**Computed Young's modulus, bulk modulus and Debye temperature for crystals of space group Cm**

Each of the 6 crystals of space group Cm below is given with its Young's modulus, bulk modulus and Debye temperature. These were calculated with PET-MAD-S 1.6 in UPET 0.3.1.

| crystal | Young's modulus (GPa) | bulk modulus (GPa) | elastic Debye temperature (K) |
|---|---|---|---|
| Hf2Ti2SeS7 | 73.5 | 47.2 | 293.4 |
| In5Ag4AuSn2 | 38.0 | 51.6 | 148.5 |
| Sc3Al2InN6 | 209.4 | 170.0 | 620.3 |
| TiW2MoSi5 | 312.0 | 199.0 | 523.5 |
| ZrSi3Ge4 | 122.0 | 79.5 | 383.5 |
| AlGaS3 | 95.4 | 77.0 | 412.1 |

- The Debye temperature ranges from 148.5 K for In5Ag4AuSn2 to 620.3 K for Sc3Al2InN6.
- A higher Young's modulus goes with a higher Debye temperature in most cases here.
- This does not hold for TiW2MoSi5 and Sc3Al2InN6. TiW2MoSi5 has the higher Young's modulus of the two, 312.0 GPa against 209.4 GPa. Its Debye temperature of 523.5 K is lower than the 620.3 K of Sc3Al2InN6.

Whether every crystal here can be made is not shown by such calculations. Some exist only on paper.